The table lists the volume per atom and net spin moment per atom of 7 crystals that contain manganese, calculated with PBE in VASP. The mean atomic mass is not a calculated result but follows directly from the formula. The densities here are likely slightly too low, since PBE usually overestimates volumes slightly.

```
crystal     structure  volume per atom (Å³)  mean atomic mass (u)  net moment per atom (μB)
MnCoSi11Ge       P2_1                  15.1                  35.4                       0.0
Sc3Mn2Ge3        Cmcm                  17.6                  57.8                       0.0
Mn2CuSi4         Cmcm                  12.0                  40.8                       0.2
Mn7Cr3Al16        R3m                  13.9                  37.4                       0.2
Sr2MnSnO6       P-3m1                  14.6                  44.5                       0.3
NaScMn2O6       I-42m                  10.0                  27.4                       0.6
Mn2BiSbO6          R3                  12.8                  53.7                       0.8
```

The 3 crystals that contain oxygen have a mean net spin moment per atom of 0.6 μB. For the others, the mean is 0.1 μB. As a tendency, the net spin moment per atom is smaller for the crystals with a larger volume per atom. The tendency fails for Sr2MnSnO6 and Mn2CuSi4. Although Sr2MnSnO6 has the larger volume per atom, 14.6 Å³ against 12.0 Å³, its net spin moment per atom of 0.3 μB is larger than the 0.2 μB of Mn2CuSi4.